# Shear modulus, density and mean nearest-neighbour distance for a set of crystals of three elements

Listed here are the shear modulus, density and mean nearest-neighbour distance of 8 crystals of three elements, as obtained from rVV10 calculations run in the unnamed code.

| crystal | structure | shear modulus (GPa) | density (g/cm³) | mean nearest-neighbour distance (Å) |
|---|---|---|---|---|
| Ge2Sb2Se5 | P-3m1 | 27.22 | 5.51 | 2.854 |
| W2Te3Se | P-3m1 | 29.85 | 9.10 | 2.708 |
| W4Te5S3 | P3m1 | 33.39 | 8.76 | 2.615 |
| Re4Te5S3 | P3m1 | 17.38 | 9.05 | 2.591 |
| TiSeS | P6_3mc | 20.35 | 4.12 | 2.483 |
| Na2ReCl6 | R-3 | 6.24 | 3.39 | 2.474 |
| Nb2S3O | Pm | 26.10 | 4.36 | 2.293 |
| C4S3F4 | P-1 | 4.20 | 2.13 | 1.514 |

On the whole, a larger mean nearest-neighbour distance goes together with a higher shear modulus in this table. One exception is Ge2Sb2Se5. Its mean nearest-neighbour distance is larger than that of W4Te5S3 (2.854 Å against 2.615 Å), and still its shear modulus, at 27.22 GPa, is lower than that of W4Te5S3, at 33.39 GPa. Averaged over the 3 crystals that contain tellurium, the shear modulus is 26.87 GPa. The remaining crystals give a mean of 16.82 GPa. Of the crystals in the table, W4Te5S3 has the highest shear modulus (33.39 GPa) and C4S3F4 the lowest (4.20 GPa). Although TiSeS and Na2ReCl6 agree closely in mean nearest-neighbour distance (2.483 Å, 2.474 Å), they differ clearly in shear modulus (20.35 GPa, 6.24 GPa).